For 6 crystals of space group P-4m2 that contain fluorine, the table gives band gap and mean nearest-neighbour distance. The values come from PBE calculations that I run in Quantum ESPRESSO. I include the mean atomic mass for comparison, but it comes straight from the formula, not from the calculations.

```
crystal     band gap (eV)  mean nearest-neighbour distance (Å)  mean atomic mass (u)
Ba2Hf2N3F3           2.26                                2.302                 73.07
YTaN2F2              2.01                                2.098                 55.98
Ba2Zr2N3F3           1.76                                2.312                 55.61
Ba2Ti2N3F3           1.38                                2.205                 46.94
Mn2HF                0.00                                1.869                 32.47
Cr2HF                0.00                                1.843                 31.00
```

Crystals with a higher mean atomic mass mostly have a larger mean nearest-neighbour distance as well, though not without exception. Compare Ba2Hf2N3F3 with Ba2Zr2N3F3. The mean atomic mass is 73.07 u for Ba2Hf2N3F3 and 55.61 u for Ba2Zr2N3F3. The mean nearest-neighbour distance is 2.302 Å and 2.312 Å. So Ba2Hf2N3F3 has the higher mean atomic mass and yet the smaller mean nearest-neighbour distance. The series Ba2Ti2N3F3 2.205 Å, Ba2Zr2N3F3 2.312 Å, Ba2Hf2N3F3 2.302 Å changes one element down a group, yet the mean nearest-neighbour distance goes up at some steps and down at others. Ba2Zr2N3F3 has the largest mean nearest-neighbour distance in the table, 2.312 Å, and Cr2HF the smallest, 1.843 Å.